# Calculated effective electron mass and minimum direct gap of crystals of space group Pm

The table below lists the effective electron mass and minimum direct gap of 12 crystals of space group Pm, calculated with SCAN in VASP.

| crystal | electron mass (mₑ) | minimum direct gap (eV) |
|---|---|---|
| Sr2SeSO6 | 0.9 | 4.279 |
| Pb2SeSO6 | 0.6 | 3.385 |
| Ge2SeSO6 | 0.7 | 3.287 |
| Sc3Al3Ga2N8 | 0.3 | 3.272 |
| Y3Al3Ga2N8 | 0.3 | 2.296 |
| Al2GaInN4 | 0.2 | 2.073 |
| Mg2BeCd2HgS6 | 0.2 | 2.030 |
| Al3Ga2In3N8 | 0.2 | 1.500 |
| Mg2BeCd2HgSe6 | 0.1 | 1.465 |
| Mg2BeCd2HgTe6 | 0.1 | 1.364 |
| Ga3InN4 | 0.1 | 1.268 |
| Cd4TeSe2S | 0.1 | 0.612 |

Where the minimum direct gap is larger, the effective electron mass is mostly larger as well. Pb2SeSO6 goes against this trend. Its minimum direct gap is larger than that of Ge2SeSO6, 3.385 eV against 3.287 eV. Yet its effective electron mass is smaller, 0.6 mₑ against 0.7 mₑ. Sr2SeSO6 shows the largest minimum direct gap in the table (4.279 eV), while the smallest belongs to Cd4TeSe2S (0.612 eV).